# Table of effective hole mass, mean nearest-neighbour distance, band gap and density for crystals that contain sulfur

I calculated the effective hole mass, mean nearest-neighbour distance, band gap and density of 8 crystals that contain sulfur with rev-vdW-DF2, using VASP, and put the results in the table below.

```
crystal	hole mass (mₑ)	mean nearest-neighbour distance (Å)	band gap (eV)	density (g/cm³)
PtSn4S10 (P-3m1)	2.08	2.55	0.61	4.982
BaS (rock salt)	0.58	3.19	2.11	4.343
W3Se5S (Cm)	0.87	2.49	0.92	8.921
Sb2S2O (C2/m)	1.17	2.32	1.14	4.924
W3MoTe4S4 (Pm)	1.21	2.52	0.47	8.193
Ga2SeS (C2/m)	0.27	2.39	0.94	4.435
W2Mo2Se7S (P3m1)	1.21	2.52	0.62	7.839
Ge2Sn6Te2Se5S (Pm)	0.32	2.73	0.62	5.843
```

The band gap ranges from 0.47 eV for W3MoTe4S4 up to 2.11 eV for BaS. As a rough trend, the entries with a larger band gap have a lower density. I'd point to W3Se5S and PtSn4S10 as one exception. The band gap is 0.92 eV for W3Se5S and 0.61 eV for PtSn4S10, while the density is 8.921 g/cm³ for W3Se5S and 4.982 g/cm³ for PtSn4S10, so the density of W3Se5S is higher despite its larger band gap.